Entries: 9 point defects in crystals that contain sulfur. Columns: maximum gap near the Fermi level and maximum atomic spin moment, as calculated with r2SCAN in VASP. Geometries come from an earlier relaxation with PBE.

| crystal | crystal structure | defect | max. gap near the Fermi level (eV) | max. spin moment of an atom (μB) |
|---|---|---|---|---|
| BaFe2S4 | I4/m | Fe vacancy, cell of 27 atoms | 0.357 | 3.169 |
| Ga2NiS4 | – | Ni vacancy, sheet, cell of 27 atoms | 0.378 | 1.105 |
| MnS | R-3m | Fe-doped, cell of 28 atoms | 0.750 | 4.321 |
| CsSb2S4 | P-1 | Cs vacancy, cell of 27 atoms | 1.084 | 0.295 |
| CrAuS2 | R-3m | O interstitial, cell of 29 atoms | 1.169 | 3.050 |
| LiCrSeS | R3m | Li interstitial, cell of 29 atoms | 1.280 | 3.206 |
| Rb2PtS2 | Immm | Pt vacancy, cell of 34 atoms | 1.426 | 0.198 |
| KInS2 | R-3m | K vacancy, cell of 27 atoms | 2.423 | 0.060 |
| Sc2CdS4 | I-4 | Zn-doped, cell of 35 atoms | 2.649 | 0.102 |

The maximum atomic spin moment is largest for Fe-doped MnS and smallest for the K vacancy in KInS2, at 4.321 μB and 0.060 μB. Where the maximum atomic spin moment is larger, the maximum gap near the Fermi level is smaller in most cases. Not every pair follows this. For the Li interstitial in LiCrSeS the maximum atomic spin moment is 3.206 μB, for the Ni vacancy in Ga2NiS4 it is 1.105 μB, yet the maximum gap near the Fermi level of the Li interstitial in LiCrSeS, at 1.280 eV, is larger than the 0.378 eV of the Ni vacancy in Ga2NiS4. The Fe vacancy in BaFe2S4 (maximum atomic spin moment 3.169 μB, maximum gap near the Fermi level 0.357 eV) and the Li interstitial in LiCrSeS (maximum atomic spin moment 3.206 μB, maximum gap near the Fermi level 1.280 eV) match in maximum atomic spin moment but not in maximum gap near the Fermi level.